Minimum direct gaps in a set of crystals that contain silicon

Using rVV10 in VASP 6.6.1, the minimum direct gaps were calculated for 11 crystals that contain silicon, and these values make up the table below. All calculations were done on structures that had previously been relaxed with PBEsol. The mean atomic mass in the table is not a result of the calculations, since it follows directly from the chemical formula.

\begin{tabular}{lrrr}
\hline
crystal & structure & minimum direct gap (eV) & mean atomic mass (u) \\
\hline
SiO2 & P6\_222 & 5.3 & 20.03 \\
Si3N4 & I-43d & 4.3 & 20.04 \\
TiSiO4 & P2/c & 2.7 & 23.32 \\
TiSi2C3 & P3m1 & 1.3 & 23.34 \\
Si4GeSnN8 & Pm & 2.7 & 29.70 \\
Si2SnC3 & P3m1 & 2.6 & 35.15 \\
SiGe5N8 & Pm & 2.2 & 35.95 \\
In2Si2O7 & C2/m & 2.8 & 36.16 \\
Si7Ge5 & Pmm2 & 0.5 & 46.65 \\
SiGe & Cm & 0.7 & 50.36 \\
CdCu2SiTe4 & I-42m & 0.4 & 97.25 \\
\hline
\end{tabular}

The minimum direct gap ranges from 0.4 eV for CdCu2SiTe4, which has the smallest minimum direct gap, up to 5.3 eV for SiO2, which has the largest minimum direct gap. In most cases, the crystals with a higher mean atomic mass are the ones whose minimum direct gap is smaller, so the two properties tend to change in opposite directions. One exception can be seen when comparing In2Si2O7 with TiSi2C3. Although In2Si2O7 has the higher mean atomic mass (36.16 u against 23.34 u), its minimum direct gap of 2.8 eV is larger than that of TiSi2C3, which is 1.3 eV.